# Calculated minimum direct gap and effective electron mass of crystals that contain titanium

The table below lists the minimum direct gap and effective electron mass of 11 crystals that contain titanium, as calculated with r2SCAN in VASP. All structures had first been relaxed with PBE, and the calculations were then done on them. The mean atomic mass is not a result of the calculations. It follows directly from the chemical formula.

```
crystal,structure,mean atomic mass (u),minimum direct gap (eV),electron mass (mₑ)
TiSnPb2O6,Fm-3m,67.7,3.02,0.314
Mg2HfTiO6,P4/mmm,37.1,1.81,0.320
Mg2TiSnO6,P4mm,31.1,3.15,0.594
Sr2TiSnO6,I4/m,43.8,3.29,0.609
BaTiO3,cubic perovskite,46.6,2.23,0.632
SrTi2PbO6,Fm-3m,48.7,2.25,0.665
Ba3Ti2SnO9,P4/mmm,51.4,2.31,0.713
ZrTi3O8,P-4m2,30.2,2.57,0.742
SrSc2TiO6,R32,32.1,2.62,1.221
HfTi2O6,C222,41.1,4.20,1.323
Ba3Ti2SnO9,Cmmm,51.4,2.65,2.325
```

Looking down the column for minimum direct gap, we find the largest value for HfTi2O6 (4.20 eV) and the smallest for Mg2HfTiO6 (1.81 eV). In this table, effective electron mass and minimum direct gap show no clear relation to each other.